# Young's modulus, longitudinal speed of sound, bulk modulus and Debye temperature for a set of crystals that contain hafnium

Here we compare 15 crystals that contain hafnium. For each one the table gives the Young's modulus, longitudinal speed of sound, bulk modulus and Debye temperature. The values come from PBEsol calculations in the unnamed code.

```
crystal             Young's modulus (GPa)  longitudinal speed of sound (km/s)  bulk modulus (GPa)  elastic Debye temperature (K)
Hf3AlC2 (P6_3/mmc)                    303                                 5.5               163.7                            456
HfTaSi (Fmmm)                         302                                 5.2               185.2                            400
HfZn3Ga3 (R-3m)                       128                                 4.4                88.6                            323
ZrHfO4 (P2_1/m)                       193                                 5.9               195.5                            441
Hf3TaSiC (Aem2)                       299                                 5.1               181.9                            398
Zr2HfNbN4 (I-4m2)                     410                                 7.4               287.6                            615
HfTaNb2N4 (P-6m2)                     504                                 7.1               328.6                            624
HfC (rock salt)                       458                                 6.2               249.2                            549
MgHfO3 (R-3)                          199                                 6.0               155.1                            480
HfTiAl4 (F-43m)                       231                                 6.7               121.0                            538
ZrHfTiGeO8 (P2)                       141                                 6.7               186.8                            433
HfSi2 (Cmcm)                          246                                 5.8               139.1                            463
HfTaNb2N4 (P4mm)                      369                                 6.6               320.9                            525
Hf2NbMo3N6 (P-62m)                    507                                 7.5               328.7                            655
HfTiO4 (P6_3)                          44                                 6.0                87.4                            257
```

The table shows a trend. The Debye temperature is usually higher in crystals whose Young's modulus is higher. An exception is Hf3AlC2 against HfTiAl4. Its Young's modulus is higher (303 GPa against 231 GPa), yet its Debye temperature is lower (456 K against 538 K). HfTaSi and MgHfO3 also break the trend. HfTaSi has the higher Young's modulus, 302 GPa against 199 GPa. Yet its Debye temperature is lower than that of MgHfO3, 400 K against 480 K. Hf2NbMo3N6 has the highest Debye temperature in the table, at 655 K. HfTiO4 has the lowest, at 257 K.